Values of density of states near the Fermi level and mean nearest-neighbour distance were computed with PBE in VASP for 12 crystals that contain nickel. They are listed below. The mean atomic mass given in the table is obtained from the formula, not from the calculations.

| crystal | structure | DOS within 0.2 eV of the Fermi level (states/eV per atom) | mean atomic mass (u) | mean nearest-neighbour distance (Å) |
|---|---|---|---|---|
| LiNiP | P4/nmm | 0.697 | 32 | 2.3676 |
| NiAs2S6 | P-31m | 0.909 | 45 | 2.3709 |
| AlNi6Si | P4/mmm | 0.837 | 51 | 2.4735 |
| NiGe | P6/mmm | 0.680 | 66 | 2.4646 |
| NbCo2Ni | P4/mmm | 1.335 | 67 | 2.5060 |
| Co2NiSn2S2 | C2/m | 0.563 | 68 | 2.3273 |
| HfVNiSi2 | I-4m2 | 0.935 | 69 | 2.4520 |
| Ni2Pd2SiGe | P-6m2 | 0.556 | 72 | 2.4623 |
| TaNbNi6 | P4/mmm | 1.605 | 78 | 2.5998 |
| SrTiNi2Sb2 | R3m | 0.316 | 83 | 2.5624 |
| FeNi2Pt | P2/m | 1.090 | 92 | 2.5913 |
| NiPt | P3m1 | 1.536 | 127 | 2.5716 |

The largest mean nearest-neighbour distance in the table is that of TaNbNi6, 2.5998 Å, and the smallest is that of Co2NiSn2S2, 2.3273 Å. The mean atomic mass and the mean nearest-neighbour distance tend to increase together: crystals with a higher mean atomic mass mostly have a larger mean nearest-neighbour distance. Co2NiSn2S2 has a higher mean atomic mass than AlNi6Si (68 u against 51 u), but its mean nearest-neighbour distance is smaller (2.3273 Å against 2.4735 Å).